### Point defects in crystals that contain oxygen and their maximum atomic spin moment and maximum gap near the Fermi level

Calculations with PBEsol+D3(BJ) in GPAW provide the maximum atomic spin moment and maximum gap near the Fermi level of 11 point defects in crystals that contain oxygen, which are given in the table below. The geometries entering these calculations come from an earlier relaxation with r2SCAN.

| crystal | crystal structure | defect | max. spin moment of an atom (μB) | max. gap near the Fermi level (eV) |
|---|---|---|---|---|
| SnSiO4 | Cmmm | 12.5% N | 0.3 | 0.69 |
| AlGa2InO6 | R3 | Pb-doped, cell of 40 atoms | 0.2 | 1.41 |
| NaIO4 | I4_1/a | F-doped, cell of 24 atoms | 0.2 | 1.63 |
| AlAgO2 | R-3m | Ag vacancy, cell of 27 atoms | 0.1 | 1.66 |
| RbMgBO3 | P6_3/mmc | Ge-doped, cell of 36 atoms | 0.2 | 2.46 |
| Si3GeO8 | C2 | Si vacancy (site 1 of 2), cell of 23 atoms | 0.6 | 2.94 |
| Mg2SiO4 | P-3m1 | F-doped, cell of 42 atoms | 0.3 | 3.00 |
| Li2O | antifluorite | 2.5% Cd | 0.1 | 3.25 |
| Al3GaO6 | R3 | 8.33% Sn | 0.2 | 3.27 |
| Li14P2N6O3 | P-3 | Li vacancy (9-fold site), cell of 24 atoms | 0.1 | 3.82 |
| SiO2 | I-42d | N-doped, cell of 24 atoms | 0.3 | 4.18 |

No clear connection between the maximum atomic spin moment and the maximum gap near the Fermi level can be seen among these crystals. N-doped SiO2 shows the largest maximum gap near the Fermi level in the table (4.18 eV), while the smallest belongs to SnSiO4 with 12.5% N (0.69 eV).